Mean nearest-neighbour distance, refractive index and band gap of crystals that contain aluminium

Listed are 10 crystals that contain aluminium together with their mean nearest-neighbour distance, refractive index and band gap. The values were calculated in the unnamed plane-wave code with PBE+D3(BJ).

```
crystal,mean nearest-neighbour distance (Å),long-wavelength refractive index,band gap (eV)
AlCl3 (C2/m),2.331,1.76,5.125
Al2O3 (R-3),1.853,1.77,5.875
Al2GaBN4 (P-6m2),1.758,2.32,1.795
AlCuO2 (R-3m),1.878,2.38,1.886
AlS (P6_3mc),2.310,2.45,1.401
Al2SeS (P-6m2),2.382,2.52,1.198
Al2SeS (P-3m1),2.382,2.52,1.222
AlCuS2 (R-3m),2.198,2.65,1.414
AlB3P2N2 (Imm2),1.703,2.74,1.016
AlCuSe2 (R-3m),2.325,2.80,0.980
```

Taken as a whole, the data suggest that a higher refractive index is usually accompanied by a smaller band gap. The tendency does not hold for AlCuS2 and Al2SeS (P-6m2). With a refractive index of 2.65, AlCuS2 exceeds Al2SeS (P-6m2) (2.52) in this respect, but its band gap of 1.414 eV is larger than that of Al2SeS (P-6m2), which is 1.198 eV. Among the crystals listed, AlCuSe2 has the highest refractive index, at 2.80, and AlCl3 the lowest, at 1.76. Of the crystals listed, 3 contain selenium. Their refractive index averages 2.61, while the remaining crystals average 2.30.